This entry collects substitution energy and distance to the site's neighbours of 12 mercury-doped crystals, each obtained with MACE-MPA-0 in MACE.

| crystal | crystal structure | defect | substitution energy (eV) | mean distance to neighbours (Å) |
|---|---|---|---|---|
| BN | zinc blende | Hg-doped, cell of 54 atoms | 11.840 | 1.9212 |
| Al2Ga2SiO8 | Cm | Hg-doped, cell of 26 atoms | 8.614 | 2.3086 |
| Sc3GaN4 | R-3m | Hg-doped, cell of 32 atoms | 3.817 | 2.3185 |
| BP | zinc blende | Hg-doped, cell of 54 atoms | 3.921 | 2.3412 |
| Li7NbO6 | R3 | Hg-doped, cell of 28 atoms | 5.046 | 2.3636 |
| MgAl2S4 | Pnma | Hg-doped, cell of 28 atoms | 3.526 | 2.5042 |
| GaInP2 | R3m | Hg-doped, cell of 32 atoms | 0.734 | 2.5401 |
| Al2GaCo3 | P4/mmm | Hg-doped, cell of 24 atoms | 2.474 | 2.6060 |
| GaInCu2Se4 | I-4 | Hg-doped, cell of 32 atoms | 1.113 | 2.6780 |
| AgInTe2 | R-3m | Hg-doped, cell of 28 atoms | 0.668 | 3.1253 |
| YZn | CsCl type | Hg-doped, cell of 32 atoms | −0.247 | 3.1695 |
| Th3In5 | Cmcm | Hg-doped, cell of 32 atoms | 0.141 | 3.2710 |

The distances to the site's neighbours span 1.9212 Å (Hg-doped BN) to 3.2710 Å (Hg-doped Th3In5). Where the substitution energy is higher, the distance to the site's neighbours is mostly smaller. Compare Hg-doped Li7NbO6 with Hg-doped Sc3GaN4: the substitution energy is 5.046 eV against 3.817 eV, while the distance to the site's neighbours is 2.3636 Å against 2.3185 Å, so the distance to the site's neighbours of Hg-doped Li7NbO6 is larger despite its higher substitution energy. The mean distance to the site's neighbours is 2.9036 Å for the 4 crystals that contain indium and 2.4416 Å for all others. Defect energies are given for neutral defects, with atoms exchanged with the pure elements.